**On the densities of states near the Fermi level of crystals of space group R3m that contain nitrogen**

For 11 crystals of space group R3m that contain nitrogen, densities of states near the Fermi level were calculated with r2SCAN+rVV10 in VASP 6.6.1 and are tabulated below. Relaxation of the structures was done earlier with PBE. The column of mean atomic mass needs no calculation, since the formula fixes it.

| crystal | DOS within 0.2 eV of the Fermi level (states/eV per atom) | mean atomic mass (u) |
|---|---|---|
| TaNb2V2N5 | 0.63 | 53.9 |
| Zr2Hf2N3 | 0.62 | 83.1 |
| VWCN | 0.43 | 65.2 |
| TiMoCN | 0.37 | 42.5 |
| TiCrCN | 0.36 | 31.5 |
| ZrHf2Nb2N5 | 0.35 | 70.4 |
| TiWCN | 0.32 | 64.4 |
| CdSnN2 | 0.14 | 64.8 |
| Al2AsN | 0.13 | 35.7 |
| AlGaAsN | 0.13 | 46.4 |
| AlIn3As2N2 | 0.08 | 68.7 |

The density of states near the Fermi level spans from 0.08 states/eV per atom for AlIn3As2N2 to 0.63 states/eV per atom for TaNb2V2N5. Sorting by the density of states near the Fermi level gives no clear trend in the mean atomic mass.